Results for point defects in crystals that contain antimony: maximum shift of a host atom, defect formation energy and outward shift of the neighbours

Calculations with PET-OMat-S in UPET 0.3.1 provided the maximum shift of a host atom, defect formation energy and outward shift of the neighbours of 13 point defects in crystals that contain antimony, which are listed in the table below.

```
crystal      crystal structure                                                                  defect  max. shift of a host atom (Å)  defect formation energy (eV)  mean outward shift of neighbours (Å)
Ga3Sb2P                   P3m1                              Sb vacancy (site 2 of 2), cell of 23 atoms                           0.49                           2.3                                 -0.27
GaIn2Sb3                  P3m1                             Sb vacancy (next to 4 In), cell of 23 atoms                           0.88                           1.9                                 -0.24
BiSbTe2S                     –             Te vacancy (next to 1 Bi and 2 Sb), sheet, cell of 19 atoms                           0.41                           1.5                                 -0.18
GaInSbAs                  P3m1                                     Ga-on-Sb antisite, cell of 36 atoms                           0.18                           1.2                                 -0.16
Ga2In2SbP3                Cmm2                                     Ga-on-Sb antisite, cell of 32 atoms                           0.25                           1.1                                 -0.14
ScPdSb                    Imm2  Pd vacancy, +0.75% biaxial strain in the (110) plane, cell of 23 atoms                           0.15                           1.6                                 -0.09
Bi2Sb2Te5Se                  –             Te vacancy (next to 2 Bi and 1 Sb), sheet, cell of 19 atoms                           0.17                           1.3                                 -0.06
Ti2AlNi2Sb                 R3m              Ni vacancy (next to 3 Al, 1 Sb and 4 Ti), cell of 23 atoms                           0.14                           2.6                                 -0.04
InSb               zinc blende                                     In-on-Sb antisite, cell of 32 atoms                           0.02                           1.5                                 -0.02
LaSb2                     Cmce                                            La vacancy, cell of 23 atoms                           0.93                           1.0                                 -0.02
Ni2SbAs                  P-6m2                                            As vacancy, cell of 31 atoms                           0.26                           1.4                                  0.21
AlGa4Sb5                   R3m                       Sb-on-Ga antisite (site 3 of 4), cell of 30 atoms                           0.25                           1.6                                  0.24
Al3SbAs2                  Imm2             Sb-on-Al antisite (next to 3 As and 1 Sb), cell of 30 atoms                           0.34                           2.0                                  0.27
```

Among these crystals, the Sb-on-Al antisite in Al3SbAs2 has the largest outward shift of the neighbours, at 0.27 Å, and the Sb vacancy in Ga3Sb2P the smallest, at -0.27 Å. The outward shift of the neighbours and the maximum shift of a host atom show no clear relation in this table. The 3 crystals that contain aluminium have a mean outward shift of the neighbours of 0.16 Å, while the others average -0.10 Å. Defect energies here refer to neutral defects and to atoms exchanged with the pure elements.